The table below lists 12 films that contain copper with their density of states near the Fermi level, work function and surface energy. All values were calculated with PBEsol in VASP.

| crystal | crystal structure | film | DOS within 0.2 eV of the Fermi level (states/eV per atom) | work function (eV) | surface energy (J/m²) |
|---|---|---|---|---|---|
| Cu3Au2(001) | C2/m | 11.1 Å | 0.308 | 4.77 | 1.39 |
| Al3Cu(10-10) | P-3m1 | 9.6 Å | 0.319 | 4.09 | 0.76 |
| Al3Cu2(001) | Immm | 13.9 Å | 0.326 | 4.20 | 1.01 |
| CuAg(11-20) | R-3m | 6.9 Å | 0.334 | 4.33 | 1.30 |
| TiCuO2(11-20) | R-3m | 4.4 Å | 0.351 | 3.50 | 1.17 |
| CuAuSn2(001) | Pnnm | 8.6 Å | 0.363 | 4.54 | 0.88 |
| AlCuAg2(100) | I-4m2 | 7.7 Å | 0.410 | 4.40 | 1.37 |
| Al6Cu(100) | C2/m | 16.8 Å | 0.413 | 4.24 | 1.10 |
| Cu3AuSn4(10-10) | P-3m1 | 10.8 Å | 0.456 | 4.39 | 0.89 |
| Al5FeCu4(010) | C2/m | 6.0 Å | 0.540 | 4.68 | 1.64 |
| Cu2Pt(100) | I4/mmm | 5.5 Å | 0.661 | 5.31 | 1.97 |
| CuPd3(100) | I4/mmm | 3.8 Å | 1.678 | 5.15 | 1.92 |

The highest surface energy in the table belongs to Cu2Pt(100), with 1.97 J/m², and the lowest to Al3Cu(10-10), with 0.76 J/m². On the whole, a larger work function tends to come with a higher surface energy. An exception: CuAuSn2(001) has a work function of 4.54 eV and TiCuO2(11-20) one of 3.50 eV, so the work function of CuAuSn2(001) is larger. Even so, the surface energy of CuAuSn2(001) (0.88 J/m²) is lower than that of TiCuO2(11-20) (1.17 J/m²). Cu3AuSn4(10-10) and Al6Cu(100) form a further exception: Cu3AuSn4(10-10) has the larger work function of the two (4.39 eV against 4.24 eV), but its surface energy is lower than that of Al6Cu(100) (0.89 J/m² against 1.10 J/m²).